# Single layers that contain tellurium: mean nearest-neighbour distance and electron affinity

Values of mean nearest-neighbour distance and electron affinity for 11 single layers that contain tellurium follow. They were calculated with r2SCAN in VASP.

```
crystal     mean nearest-neighbour distance (Å)  electron affinity (eV)
SnBi2Te4                                   3.11                   4.292
GeBi2Te4                                   3.03                   4.143
Zr3TeSeS4                                  2.62                   5.114
AlGa3Te4                                   2.56                   3.834
Pt2SnTe4S2                                 2.56                   4.265
GaIn5Te6                                   2.75                   3.860
HfTe2                                      2.89                   4.741
PtTe2                                      2.69                   4.078
PbBi2Te4                                   3.14                   4.331
VTe2                                       2.73                   4.992
Hf4Te7S                                    2.77                   4.707
```

The electron affinity ranges from 3.834 eV for AlGa3Te4 to 5.114 eV for Zr3TeSeS4. Electron affinity and mean nearest-neighbour distance show no clear relation in this table. The 3 crystals that contain sulfur have a mean electron affinity of 4.695 eV, the others one of 4.284 eV.